Below are 10 crystals of two elements. Their product of resistivity and mean free path, phonon-limited resistivity at 300 K and electron–phonon coupling constant were computed at the r2SCAN level with the unnamed code.

| crystal | resistivity × mean free path (×10⁻¹⁶ Ω m²) | resistivity from phonons at 300 K (μΩ cm) | electron–phonon coupling λ |
|---|---|---|---|
| InAg5 (P-62m) | 11.2 | 4.46 | 0.213 |
| PtRh3 (Cu3Au type) | 3.3 | 5.87 | 0.437 |
| W3Mo (Fm-3m) | 8.7 | 5.93 | 0.286 |
| CuSn2 (fluorite) | 8.6 | 7.64 | 0.481 |
| InPd5 (P-62m) | 10.8 | 9.07 | 0.182 |
| Pd3Pt (Cu3Au type) | 4.5 | 10.76 | 0.443 |
| PdSn2 (fluorite) | 11.8 | 12.05 | 0.450 |
| TaAu (P4/mmm) | 7.9 | 12.39 | 0.447 |
| TaPd2 (Immm) | 9.8 | 16.85 | 0.580 |
| TiN (NiAs type) | 11.1 | 17.18 | 0.350 |

Look at the column for the product of resistivity and mean free path. Its largest entry, 11.8 ×10⁻¹⁶ Ω m², is that of PdSn2. Its smallest entry, 3.3 ×10⁻¹⁶ Ω m², is that of PtRh3. We look for a trend between the product of resistivity and mean free path and the electron–phonon coupling constant. This table shows none.